Calculated minimum direct gap, density and mean nearest-neighbour distance of crystals that contain selenium

The minimum direct gap, density and mean nearest-neighbour distance of 8 crystals that contain selenium were calculated with HISS by means of the unnamed code. The values are reported in the table below.

```
crystal,structure,minimum direct gap (eV),density (g/cm³),mean nearest-neighbour distance (Å)
ZnCd3Se4,P3m1,2.04,5.5,2.57
Cu2ZnSnSe4,I-4,1.42,5.6,2.45
Ga2TeSeS,Cc,3.24,4.6,2.37
BaSe3,P-42_1m,2.41,5.4,2.60
ZnGaCuSe3,Cm,1.71,5.4,2.40
ZnCu2GeSe4,I-42m,1.42,5.5,2.39
Zn2HgSe3,I2_12_12_1,1.34,7.1,2.52
Li2Al2SeS3,C2,4.75,2.5,2.31
```

Among the crystals listed, Li2Al2SeS3 has the largest minimum direct gap, at 4.75 eV, whereas the smallest minimum direct gap, 1.34 eV, belongs to Zn2HgSe3. The minimum direct gap tends to be smaller where the density is higher. Comparison of ZnCd3Se4 with ZnGaCuSe3 shows a departure from this pattern. The density of ZnCd3Se4 is higher (5.5 g/cm³ compared with 5.4 g/cm³), whereas its minimum direct gap is larger (2.04 eV compared with 1.71 eV).